**The electron affinity and band gap of films with (010) faces that contain nitrogen**

The table covers 6 films with (010) faces that contain nitrogen. Its columns give the electron affinity and band gap. Every value comes from a calculation with LAK in VASP 6.6.1. All structures had first been relaxed with PBE.

```
crystal            crystal structure                    film  electron affinity (eV)  band gap (eV)
MgSiN2(010)                   Pna2_1                  13.0 Å                     2.2            3.5
Si2GeN4(010)                  P2_1/m                   7.5 Å                     4.7            1.3
Lu2YSc3In3N9(010)                  –  7 Å, Lu at the surface                     2.6            1.7
LuSc2N3(010)                    Immm                   6.9 Å                     2.9            0.7
YScInN3(010)                       –   7 Å, Y at the surface                     2.4            1.7
AlBN2(010)                        Cm                   8.2 Å                     2.6            2.4
```

The band gap is largest for MgSiN2(010) and smallest for LuSc2N3(010). The values are 3.5 eV and 0.7 eV. Crystals with a larger band gap mostly have a smaller electron affinity. AlBN2(010) is an exception. Its band gap is larger than that of YScInN3(010), 2.4 eV against 1.7 eV. Yet its electron affinity is larger, 2.6 eV against 2.4 eV. Averaged over the 3 crystals that contain scandium, the band gap is 1.4 eV. Averaged over the others, it is 2.4 eV.